What follows is a table of band gaps for 8 crystals of space group R3m, computed with PBE in PySCF 2.15.1. A note on structures. These were relaxed with PBEsol before the calculations here. Do not count the mean atomic mass among the results. You can work it out from the formula.

| crystal | mean atomic mass (u) | band gap (eV) |
|---|---|---|
| BaSrTi2O6 | 42 | 2.096 |
| BaSrZr2O6 | 50 | 3.312 |
| BaSrHf2O6 | 68 | 3.698 |
| GeSe | 76 | 0.291 |
| CuAgBr2 | 83 | 0.432 |
| In5As4P | 90 | 0.000 |
| SiPbBi2 | 163 | 0.000 |
| BiSb | 165 | 0.000 |

Here is a simple series: BaSrTi2O6 2.096 eV, BaSrZr2O6 3.312 eV, BaSrHf2O6 3.698 eV. Going down the group, the band gap increases every time. A rough rule holds in this set. A higher mean atomic mass tends to come with a smaller band gap. Treat it as a tendency only. Not every pair follows the trend. For BaSrHf2O6 the mean atomic mass is 68 u and the band gap is 3.698 eV. For BaSrTi2O6 they are 42 u and 2.096 eV. So BaSrHf2O6 has the higher mean atomic mass, but its band gap is larger.